## Computed values for crystals that contain oxygen: band gaps

This table gives calculated values of the band gaps for 8 crystals that contain oxygen. The calculations were carried out with revPBE in Quantum ESPRESSO. The crystal structures were relaxed beforehand with a different method, PBE. The mean atomic mass needs no calculation, since it is determined by the formula of each crystal.

| crystal | structure | mean atomic mass (u) | band gap (eV) |
|---|---|---|---|
| ScAlO3 | I4/mcm | 24.0 | 2.826 |
| ZrSiO4 | P-6m2 | 30.6 | 5.068 |
| LaYSc2O6 | Pm | 41.4 | 3.404 |
| SnO2 | P3_121 | 50.2 | 1.992 |
| Ba2TiNbO6 | P4/mmm | 51.1 | 0.000 |
| Sr2HfRuO6 | P4/mmm | 55.1 | 0.000 |
| BaRu2PbO6 | Imm2 | 64.3 | 0.000 |
| Pt2RhIrO8 | Pmmm | 67.8 | 0.000 |

A larger band gap usually goes together with a lower mean atomic mass in this table. Not every pair follows this rule. With 5.068 eV against 2.826 eV, ZrSiO4 has a larger band gap than ScAlO3, but its mean atomic mass is higher: 30.6 u compared with 24.0 u. Band gaps from revPBE tend to be smaller than measured band gaps.